# Computed values of formation energy and maximum atomic spin moment for crystals that contain chromium

My calculations with PBE in VASP 6.6.1 gave the formation energy and maximum atomic spin moment of the 9 crystals that contain chromium shown in the table. Unlike the other columns, the mean atomic mass comes from the formula and not from the calculations.

| crystal | structure | mean atomic mass (u) | formation energy (eV/atom) | max. spin moment of an atom (μB) |
|---|---|---|---|---|
| CrAgAu4 | Cmc2_1 | 158 | 0.13 | 3.71 |
| Y2MnCrO6 | P-6m2 | 38 | -2.67 | 3.61 |
| CrCoO3 | R3c | 32 | -1.50 | 2.55 |
| Mn3Zn2Cr3C2 | P-4m2 | 48 | 0.03 | 2.40 |
| CrCo2ReP2 | Pmn2_1 | 70 | -0.47 | 2.24 |
| MnCr4FeB4 | P4/m | 36 | -0.42 | 1.55 |
| Ti3Cr9Si4 | Pm | 45 | -0.37 | 0.00 |
| Cr6Co6C | Fd-3m | 52 | 0.12 | 0.00 |
| ZrTiCr4 | P-3m1 | 58 | -0.04 | 0.00 |

I also checked whether the maximum atomic spin moment depends on the formation energy, but the values in the table show no clear link.